**How point defects in crystals that contain boron compare in substitution energy and distance to the site's neighbours**

For 7 point defects in crystals that contain boron, we calculate the substitution energy and distance to the site's neighbours with PET-MAD-S 1.6, running the calculations in UPET 0.3.1, and collect the results in the table below.

| crystal | crystal structure | defect | substitution energy (eV) | mean distance to neighbours (Å) |
|---|---|---|---|---|
| MoB4 | Immm | C-doped, cell of 25 atoms | 1.7 | 1.8462 |
| B2PN | P3m1 | S-doped, cell of 48 atoms | 0.6 | 1.8683 |
| GaBAsP | R3m | Zn-doped, −1.2% biaxial strain in the (0001) plane, cell of 28 atoms | 0.6 | 2.2810 |
| GaB3SbAs3 | Pmm2 | Ge-doped, cell of 32 atoms | 0.5 | 2.4733 |
| KBe2BO3F2 | R32 | Ra-doped, cell of 36 atoms | −1.0 | 2.8406 |
| YRh3B | Pm-3m | Zr-doped, cell of 35 atoms | −0.2 | 2.8805 |
| YB6 | Pm-3m | La-doped, cell of 56 atoms | −1.0 | 3.0145 |

Compare C-doped MoB4 and S-doped B2PN: almost equal in distance to the site's neighbours (1.8462 Å and 1.8683 Å), they part ways in substitution energy (1.7 eV and 0.6 eV). Where the distance to the site's neighbours is larger, the substitution energy tends to be lower. With a distance to the site's neighbours of 2.8805 Å, Zr-doped YRh3B outranks Ra-doped KBe2BO3F2 at 2.8406 Å. Its substitution energy, however, comes out higher: −0.2 eV for Zr-doped YRh3B against −1.0 eV for Ra-doped KBe2BO3F2. The defect energies apply to neutral defects and count atoms as exchanged with the pure elements.